### A computational survey of band gap on the k-point mesh, lattice parameter a and maximum atomic spin moment in crystals of space group Imma that contain oxygen

I calculated the band gap on the k-point mesh, lattice parameter a and maximum atomic spin moment of 8 crystals of space group Imma that contain oxygen with PBE+U in VASP 6.6.1 and list the results in the table below. Gaps under 0.1 eV are given as zero. Note on the mass column: these values follow from the formulas and were not computed. Calculations of this type leave open whether each crystal can be made. Several of them are known only on paper.

```
crystal     gap on the k-point mesh (eV)  a (Å)  max. spin moment of an atom (μB)  mean atomic mass (u)
TiNiAgO4                             0.0  6.099                              1.71                 39.78
Fe2PtO4                              1.0  6.041                              3.72                 52.97
CrCoNiO4                             1.9  5.812                              2.92                 33.37
LiVAlO4                              1.9  5.785                              0.98                 21.27
NaVAlO4                              2.0  5.977                              1.00                 23.56
Gd2FeSbO7                            2.3  7.322                              6.84                 54.92
Mg3CoSi2O8                           2.7  5.792                              2.72                 22.57
CrAlNiO4                             3.4  5.797                              2.94                 28.81
```

At the upper end of the maximum atomic spin moment values lies Gd2FeSbO7 with 6.84 μB. At the lower end lies LiVAlO4 with 0.98 μB. In general, the mean atomic mass is higher where the maximum atomic spin moment is larger, although the trend is not strict. An exception: CrAlNiO4 has a larger maximum atomic spin moment than TiNiAgO4 (2.94 μB against 1.71 μB), yet its mean atomic mass of 28.81 u is lower than the 39.78 u of TiNiAgO4. The mean maximum atomic spin moment is 1.64 μB for the 3 crystals that contain aluminium and 3.58 μB for those that do not.